## Films with (010) faces and their calculated band gap and ionisation energy

We list 10 films with (010) faces in the table below. Each row shows the band gap and ionisation energy of one crystal. These values were computed with LAK in VASP 6.6.1. The geometries come from an earlier relaxation with PBE, a separate method.

| crystal | crystal structure | film | band gap (eV) | ionisation energy (eV) |
|---|---|---|---|---|
| AlGaIn2As4(010) | Cm | 4.2 Å | 2.081 | 5.50 |
| SnS(010) | Pnma | 8.0 Å | 1.405 | 5.22 |
| K2TaAgS4(010) | Fddd | 16.9 Å | 2.242 | 5.32 |
| CaMgF4(010) | Cmmm | 7.1 Å | 6.462 | 9.04 |
| Al2GaAs2P(010) | Imm2 | 12.0 Å | 1.723 | 5.64 |
| CuAgS(010) | Cmcm | 10.3 Å | 0.754 | 4.92 |
| AlGaInP3(010) | Cm | 8.0 Å | 1.973 | 5.87 |
| Ge3TeSeS(010) | Cm | 4.0 Å | 1.275 | 5.15 |
| ZrTiO4(010) | P2_12_12 | 10.3 Å | 3.333 | 7.11 |
| TaTlS3(010) | Pnma | 5.3 Å | 1.661 | 6.59 |

No crystal in the table has an ionisation energy above that of CaMgF4(010), which is 9.04 eV. None has an ionisation energy below that of CuAgS(010), which is 4.92 eV. In most cases, the crystal with the larger band gap also has the higher ionisation energy. Compare K2TaAgS4(010) with TaTlS3(010). The band gap is larger for K2TaAgS4(010) (2.242 eV against 1.661 eV). The ionisation energy is lower for K2TaAgS4(010) (5.32 eV against 6.59 eV). This runs against the tendency. 5 crystals in the table contain sulfur. Their mean ionisation energy is 5.44 eV. The mean for the other crystals is 6.63 eV.